### Table of density and density of states near the Fermi level: crystals that contain aluminium

Below are calculated values of the density and density of states near the Fermi level for 10 crystals that contain aluminium. The method throughout was RPBE, run in VASP. The mean atomic mass is not a calculated result. It follows directly from the formula.

| crystal | structure | density (g/cm³) | DOS within 0.2 eV of the Fermi level (states/eV per atom) | mean atomic mass (u) |
|---|---|---|---|---|
| NbAl2 | P6_222 | 4.7 | 0.81 | 48.96 |
| AlCo | P4/nmm | 5.6 | 0.76 | 42.96 |
| AlMo | Cmmm | 6.6 | 0.60 | 61.47 |
| Ti2Al5W | P4/mmm | 5.4 | 0.56 | 51.81 |
| Ti2TaAl5 | P4/mmm | 5.2 | 0.53 | 51.45 |
| Ti2NbAl5 | P4/mmm | 4.1 | 0.49 | 40.44 |
| Al3In | I4/mmm | 4.1 | 0.47 | 48.94 |
| AlCo | CsCl type | 6.0 | 0.45 | 42.96 |
| Al2Si | P6_222 | 2.8 | 0.42 | 27.35 |
| Al3Ir | P6_3/mmc | 7.2 | 0.24 | 68.29 |

For density of states near the Fermi level, the extremes are NbAl2 at 0.81 states/eV per atom and Al3Ir at 0.24 states/eV per atom, the former being the highest and the latter the lowest in the set. In this table there is no clear relation between density of states near the Fermi level and mean atomic mass.

As is usual with RPBE, volumes are likely slightly overestimated and densities slightly underestimated.